## Calculated formation energy, net spin moment per atom and volume per atom for crystals that contain vanadium

The table lists the formation energy, net spin moment per atom and volume per atom of 11 crystals that contain vanadium, calculated with PBE+D3(BJ) in VASP 6.6.1. One column is not a calculated result: the mean atomic mass, which is fixed by the formula.

| crystal | structure | mean atomic mass (u) | formation energy (eV/atom) | net moment per atom (μB) | volume per atom (Å³) |
|---|---|---|---|---|---|
| VO2 | CdI2 type | 27.6 | −2.177 | 0.333 | 10.795 |
| VSn3S8 | P2/m | 55.3 | −0.571 | 0.059 | 21.067 |
| VWMo2S8 | P-6m2 | 56.9 | −0.988 | 0.065 | 17.098 |
| VGaSe2S2 | Pm | 57.1 | −0.550 | 0.047 | 19.457 |
| VFeTe2S2 | Cm | 71.0 | −0.461 | 0.133 | 18.864 |
| VSnSe3S | Pm | 73.1 | −0.495 | 0.122 | 21.932 |
| HfVSe3S | P3m1 | 83.1 | −1.055 | 0.171 | 20.988 |
| VW3Se3S5 | P3m1 | 83.3 | −0.818 | 0.066 | 18.083 |
| VAsTe2Se2 | P2/m | 89.8 | −0.235 | 0.000 | 23.461 |
| VSbTe2Se2 | P2/m | 97.6 | −0.276 | 0.000 | 25.398 |
| VBiTe2Se2 | P2/m | 112.2 | −0.263 | 0.000 | 26.265 |

On the whole, the formation energy is higher where the volume per atom is larger. VSn3S8 goes against this tendency. Its volume per atom is larger than that of VFeTe2S2 (21.067 Å³ against 18.864 Å³), yet its formation energy, −0.571 eV/atom, is lower than the −0.461 eV/atom of VFeTe2S2. For VAsTe2Se2 −0.235 eV/atom, VSbTe2Se2 −0.276 eV/atom, VBiTe2Se2 −0.263 eV/atom, where a single element moves down its group, the formation energy shows no steady trend.